Below are the maximum atomic spin moment, volume per atom and density of 8 crystals that contain manganese. They were calculated, not measured. The method was PBE, and the program was the unnamed code. The mean atomic mass was taken from the formula. The calculations do not affect it.

<table>
<tr><th>crystal</th><th>max. spin moment of an atom (μB)</th><th>volume per atom (Å³)</th><th>density (g/cm³)</th><th>mean atomic mass (u)</th></tr>
<tr><td>Eu2MnCrAs4 (Imm2)</td><td>6.7</td><td>20.813</td><td>7.09</td><td>88.82</td></tr>
<tr><td>CaMn5S6 (C2/m)</td><td>4.2</td><td>18.119</td><td>3.87</td><td>42.26</td></tr>
<tr><td>MnFe2Pd7Pt2 (Pmm2)</td><td>3.9</td><td>14.850</td><td>12.13</td><td>108.48</td></tr>
<tr><td>ZrMn2WO8 (Amm2)</td><td>3.0</td><td>13.860</td><td>5.12</td><td>42.74</td></tr>
<tr><td>V2MnCuO7 (C2)</td><td>3.1</td><td>12.819</td><td>3.91</td><td>30.21</td></tr>
<tr><td>MnNi6Pt (P4/mmm)</td><td>3.2</td><td>11.807</td><td>10.59</td><td>75.27</td></tr>
<tr><td>MnCo2Ge (Heusler)</td><td>3.0</td><td>11.772</td><td>8.66</td><td>61.36</td></tr>
<tr><td>Li4MnCo3O8 (C2/m)</td><td>3.0</td><td>8.442</td><td>4.76</td><td>24.22</td></tr>
</table>

The table shows a tendency. A larger maximum atomic spin moment usually comes with a larger volume per atom. Compare MnNi6Pt with ZrMn2WO8. MnNi6Pt has the larger maximum atomic spin moment of the two, 3.2 μB against 3.0 μB. Its volume per atom is still smaller, 11.807 Å³ against 13.860 Å³. This pair is an exception. Taken together, the 3 crystals that contain oxygen average 11.707 Å³ in volume per atom. The remaining crystals average 15.472 Å³. No crystal in the table exceeds the volume per atom of Eu2MnCrAs4, which is 20.813 Å³. None falls below that of Li4MnCo3O8, which is 8.442 Å³.